# Table of quasiparticle mass enhancement and Sommerfeld coefficient: crystals that contain cobalt

The table lists quasiparticle mass enhancement and Sommerfeld coefficient for 6 crystals that contain cobalt, calculated with PBEsol+DMFT in w2dynamics 1.1.5 on the bands of Quantum ESPRESSO 7.5. All crystal structures had first been relaxed with PBEsol. The DMFT results are for the paramagnetic state at 600 K. Unlike the other columns, mean atomic mass is taken from the formula rather than calculated.

\begin{tabular}{lrrrr}
\hline
crystal & structure & mass enhancement & mean atomic mass (u) & Sommerfeld coefficient γ (mJ/(K²·mol of atoms)) \\
\hline
Co2NiPt & Amm2 & 2.377 & 93 & 20.36 \\
CoPt & P4/mmm & 2.724 & 127 & 18.00 \\
Fe2Co5Ni2Si & P4/mmm & 2.155 & 55 & 9.55 \\
FeCo & WC type & 1.743 & 57 & 6.84 \\
TiCo2Sn & Heusler & 1.983 & 71 & 6.10 \\
TaAlCoRu & P4mm & 1.302 & 92 & 1.64 \\
\hline
\end{tabular}

A larger quasiparticle mass enhancement tends to go with a larger Sommerfeld coefficient. CoPt and Co2NiPt break the pattern. The quasiparticle mass enhancement of CoPt is larger (2.724 against 2.377), but its Sommerfeld coefficient is smaller (18.00 mJ/(K²·mol of atoms) against 20.36 mJ/(K²·mol of atoms)). The quasiparticle mass enhancement is largest for CoPt, at 2.724, and smallest for TaAlCoRu, at 1.302.